I have now computed band gaps for 13 crystals of space group Fm-3m with PW91, running FLEUR, and the results are collected in the following table. All structures were relaxed beforehand with PBEsol, and I kept them fixed for the calculations reported here. Unlike the other columns, the mean atomic mass needs no calculation beyond the formula. The band gaps here come from PW91, which usually gives values smaller than measured ones.

| crystal | mean atomic mass (u) | band gap (eV) |
|---|---|---|
| YScAl2O6 | 28 | 1.775 |
| BaSrTi2O6 | 42 | 1.855 |
| Sr2TiSnO6 | 44 | 3.218 |
| Sr2ZrSnO6 | 48 | 4.296 |
| Sr2ScReO6 | 50 | 0.000 |
| Ba2TiSnO6 | 54 | 2.936 |
| Sr2HfSnO6 | 57 | 4.125 |
| TaAlPb2O6 | 72 | 2.752 |
| Cs2WCl6 | 74 | 0.000 |
| Cs2IrCl6 | 75 | 0.000 |
| HfRuPb2O6 | 79 | 0.000 |
| Cs2NaYBr6 | 86 | 4.247 |
| Cs2SnBr6 | 96 | 1.319 |

In this table, the mean atomic mass and the band gap show no clear connection. Down the group, the band gap goes up and down rather than in one direction: Sr2TiSnO6 3.218 eV, Sr2ZrSnO6 4.296 eV, Sr2HfSnO6 4.125 eV. The mean band gap differs between the two groups, at 3.179 eV for the 5 crystals that contain tin and 1.329 eV for all others.